I computed the formation energy, maximum atomic spin moment and effective hole mass for 6 crystals that contain zinc with PBE, using GPAW, and collect the results in the following table.

| crystal | formation energy (eV/atom) | max. spin moment of an atom (μB) | hole mass (mₑ) |
|---|---|---|---|
| MnZn2Te3 (Imm2) | -0.332 | 4.13 | 0.19 |
| Na2MnZnSb2 (P-4m2) | -0.267 | 3.71 | 0.25 |
| MnZn4S5 (P3m1) | -0.752 | 4.20 | 0.64 |
| ZnNiC2O6 (R-3) | -1.270 | 1.63 | 2.11 |
| CaZnCr4S8 (F-43m) | -0.888 | 2.76 | 2.86 |
| Mn3ZnF8 (P2/m) | -2.277 | 4.49 | 3.74 |

In this table Mn3ZnF8 has the largest maximum atomic spin moment, 4.49 μB, and ZnNiC2O6 the smallest, 1.63 μB. Knowing the effective hole mass of a crystal in this table tells me little about its maximum atomic spin moment.

I cannot tell from these calculations whether every crystal here can actually be made. Some of them are known only on paper.